**Calculated shear modulus and Drude plasma energy of crystals that contain carbon**

The following values of shear modulus and Drude plasma energy were calculated for 15 crystals that contain carbon with PBE, using VASP 6.6.1.

```
crystal,structure,shear modulus (GPa),Drude plasma energy (eV)
La3PbC,Pm-3m,40.15,2.8
LiNi3C,Pm-3m,50.75,3.1
Y3PbC,Pm-3m,59.27,3.1
ZrC,rock salt,161.77,3.2
ZrHfC2,P4/mmm,171.85,3.2
ZrWC2,P-6m2,149.46,3.4
NbMoCN,P3m1,196.66,3.4
ZnNi3C,Pm-3m,60.07,3.5
NbSiC2,P3m1,75.57,4.0
TiCrCN,P4/mmm,172.89,4.5
MoSiC2,P-4m2,67.08,5.3
Zr2CN,P4/mmm,174.37,6.0
HfTa2C3,P-3m1,213.10,6.0
Hf2CN,P4/mmm,193.12,6.4
TaC,rock salt,218.46,8.2
```

As a rule, though with exceptions, the crystals with a higher Drude plasma energy also have a higher shear modulus. MoSiC2 and NbMoCN run against this tendency: MoSiC2 has the higher Drude plasma energy (5.3 eV against 3.4 eV), yet its shear modulus is lower (67.08 GPa against 196.66 GPa).

Of the crystals listed, TaC has the highest shear modulus (218.46 GPa) and La3PbC the lowest shear modulus (40.15 GPa). The mean shear modulus is 192.69 GPa among the 3 crystals that contain hafnium and 118.88 GPa among the others.